The table lists the band gaps of 14 crystals that contain zinc, calculated with PBE+D3(BJ) in CP2K. Geometries were taken from a prior relaxation with PBEsol. Unlike the other columns, the mean atomic mass follows directly from each formula.

```
crystal     structure  mean atomic mass (u)  band gap (eV)
MgZnF4         I4_1md                 27.61          4.665
SrZnF4         P4/mmm                 38.17          4.078
K3ZnH5         I4/mcm                 20.86          3.722
ZnGeN2         Pna2_1                 41.51          1.955
Zn2As2O7         C2/m                 35.69          1.934
Mg3Zn2CdO6       P3m1                 34.34          1.581
Zn5Te2S3           C2                 67.83          1.546
Zn2GaInO5    P6_3/mmc                 43.92          1.266
Mg2Zn3O5          R3m                 32.47          1.236
InGaZnO4          R3m                 44.85          1.212
Ca2ZnN2        I4/mmm                 34.71          0.700
Zn6Te2Se3S         P1                 76.37          0.487
Mg5Zn3Se8         R3m                 59.34          0.165
ZnAg             C2/m                 86.62          0.000
```

Of all entries, MgZnF4 has the largest band gap (4.665 eV) and ZnAg the smallest (0.000 eV). Where the mean atomic mass is higher, the band gap is mostly smaller. Compare ZnGeN2 and Mg2Zn3O5: the mean atomic mass is 41.51 u for ZnGeN2 and 32.47 u for Mg2Zn3O5, while the band gap is 1.955 eV and 1.236 eV. So the crystal with the higher mean atomic mass here has the larger band gap.